We run CP2K with optB88-vdW on 8 films with (11-20) faces and report their calculated band gap, electron affinity and ionisation energy in the table. We take the crystal structures as relaxed with r2SCAN and do not relax them again.

```json
[
  {"crystal": "NaSbO3(11-20)", "crystal structure": "R-3", "film": "10.7 Å", "band gap (eV)": 2.11, "electron affinity (eV)": 5.192, "ionisation energy (eV)": 7.30},
  {"crystal": "InBP2(11-20)", "crystal structure": "R3m", "film": "3.6 Å", "band gap (eV)": 1.25, "electron affinity (eV)": 4.288, "ionisation energy (eV)": 5.54},
  {"crystal": "GaInAs2(11-20)", "crystal structure": "R3m", "film": "4.2 Å", "band gap (eV)": 1.53, "electron affinity (eV)": 3.780, "ionisation energy (eV)": 5.31},
  {"crystal": "Al4PN3(11-20)", "crystal structure": "P3m1", "film": "6.5 Å", "band gap (eV)": 1.59, "electron affinity (eV)": 3.553, "ionisation energy (eV)": 5.14},
  {"crystal": "GaCuO2(11-20)", "crystal structure": "R-3m", "film": "4.5 Å", "band gap (eV)": 0.54, "electron affinity (eV)": 4.421, "ionisation energy (eV)": 4.96},
  {"crystal": "Pb2TeS(11-20)", "crystal structure": "R-3m", "film": "10.9 Å", "band gap (eV)": 0.21, "electron affinity (eV)": 4.275, "ionisation energy (eV)": 4.48},
  {"crystal": "Sc3AlN4(11-20)", "crystal structure": "R-3m", "film": "6.2 Å", "band gap (eV)": 1.22, "electron affinity (eV)": 2.822, "ionisation energy (eV)": 4.04},
  {"crystal": "Cs2O(11-20)", "crystal structure": "R-3m", "film": "4.1 Å", "band gap (eV)": 0.75, "electron affinity (eV)": 1.597, "ionisation energy (eV)": 2.34}
]
```

Of all entries, NaSbO3(11-20) has the highest ionisation energy, at 7.30 eV, and Cs2O(11-20) has the lowest, at 2.34 eV. Crystals with a higher ionisation energy mostly have a larger electron affinity as well. GaInAs2(11-20) and GaCuO2(11-20) run against this tendency: GaInAs2(11-20) has the higher ionisation energy of the two (5.31 eV against 4.96 eV), yet its electron affinity, 3.780 eV, is smaller than that of GaCuO2(11-20), 4.421 eV.